The table summarizes PET-OMat-S results from UPET 0.3.1 for the volume per atom and formation energy of 8 crystals of space group P4/mmm.

```
crystal	volume per atom (Å³)	formation energy (eV/atom)
Hf2Fe4SnC	13.13	0.37
Ti2TaAl12Mo	15.65	-0.35
Fe9Co5Ni2	11.51	-0.02
Fe3Co2Ni	11.46	-0.01
Al3Co2Rh	12.27	-0.75
GaInCo6N2	10.93	-0.13
Li3Mn	16.61	0.27
HfAl	18.80	-0.35
```

Of all entries, HfAl shows the largest volume per atom, 18.80 Å³, and GaInCo6N2 the smallest, 10.93 Å³. The formation energy does not follow the volume per atom in any clear way across this set. Of the crystals in the table, 4 contain cobalt. Their mean volume per atom is 11.54 Å³, against 16.05 Å³ for the others.